Calculated elastic constant C12, transverse speed of sound and elastic constant C44 of crystals that contain sodium

We report here the elastic constant C12, transverse speed of sound and elastic constant C44 of 15 crystals that contain sodium, as calculated at the SevenNet-l3i5 level in SevenNet 0.13.0.

| crystal | C12 (GPa) | transverse speed of sound (km/s) | C44 (GPa) |
|---|---|---|---|
| NaAgO (P4/mmm) | 30.3 | 2.32 | 16.9 |
| BaNaVF6 (P312) | 36.1 | 2.21 | 26.9 |
| K2Na2I2O (I4/mmm) | 5.4 | 1.57 | 5.3 |
| Na3CaYSe4 (P-43m) | 24.3 | 1.94 | 11.6 |
| Na2TaNbO6 (R-3) | 69.0 | 3.12 | 31.5 |
| Na3Ga2Tl3N6 (P-6) | 51.5 | 1.90 | 22.9 |
| NaNb2CuO6 (R3) | 125.6 | 2.63 | 31.2 |
| NaCuAs (P6_3/mmc) | 61.5 | 2.01 | 14.4 |
| NaBeAs (P6_3/mmc) | 42.1 | 2.81 | 11.0 |
| Na2AlIn (F-43m) | 26.2 | 1.59 | 13.9 |
| Na2TaNbO6 (P4/mmm) | 72.6 | 4.27 | 66.8 |
| NaLaSi2O6 (P4/mmm) | 141.2 | 4.16 | 148.9 |
| NaLiSe2 (P6_3/mmc) | 26.2 | 1.14 | 3.8 |
| Na4LiF5 (R-3m) | 34.5 | 3.11 | 30.0 |
| NaLi2Sb (Heusler) | 22.4 | 1.74 | 10.4 |

Broadly speaking, the elastic constant C12 follows the elastic constant C44: where one is higher, the other is usually higher. Na4LiF5 and NaCuAs depart from this pattern: with 30.0 GPa against 14.4 GPa, Na4LiF5 has the higher elastic constant C44, yet its elastic constant C12 of 34.5 GPa is lower than the 61.5 GPa found for NaCuAs. Na2TaNbO6 (R-3) and NaNb2CuO6 have almost the same elastic constant C44 (31.5 GPa and 31.2 GPa) but clearly different values of the elastic constant C12 (69.0 GPa and 125.6 GPa). Values of the elastic constant C12 range from 5.4 GPa for K2Na2I2O to 141.2 GPa for NaLaSi2O6. Of the crystals in the table, 3 contain niobium. Their mean elastic constant C12 is 89.1 GPa, whereas the remaining crystals average 41.8 GPa.